For 7 crystals that contain zirconium we tabulate the mean nearest-neighbour distance and formation energy. These are computed results, obtained with MACE-MPA-0 using MACE.

| crystal | structure | mean nearest-neighbour distance (Å) | formation energy (eV/atom) |
|---|---|---|---|
| ZrSi | Cmcm | 2.5945 | -0.943 |
| SrZrN2 | R-3m | 2.3785 | -1.340 |
| Ba2ZrTaO6 | P4/mmm | 2.2518 | -3.179 |
| ZrHf5C3N3 | Cm | 2.2818 | -1.334 |
| ZrZn2Al | P4/mmm | 2.8746 | -0.405 |
| Zr3Ru2WSi3 | Amm2 | 2.5833 | -0.832 |
| ZrHf2Si3N8 | P1 | 1.8038 | -1.137 |

For the mean nearest-neighbour distance, the extremes are ZrZn2Al (2.8746 Å) and ZrHf2Si3N8 (1.8038 Å), the former being the largest and the latter the smallest. There is a tendency, rather than a strict rule, for a larger mean nearest-neighbour distance to accompany a higher formation energy. The trend does not hold for SrZrN2 and ZrHf2Si3N8. Although the mean nearest-neighbour distance of SrZrN2 is larger (2.3785 Å against 1.8038 Å), its formation energy of -1.340 eV/atom is lower than the -1.137 eV/atom of ZrHf2Si3N8. Compare Ba2ZrTaO6 and ZrHf5C3N3: their mean nearest-neighbour distances are almost equal, at 2.2518 Å and 2.2818 Å, whereas their formation energies differ markedly, at -3.179 eV/atom and -1.334 eV/atom.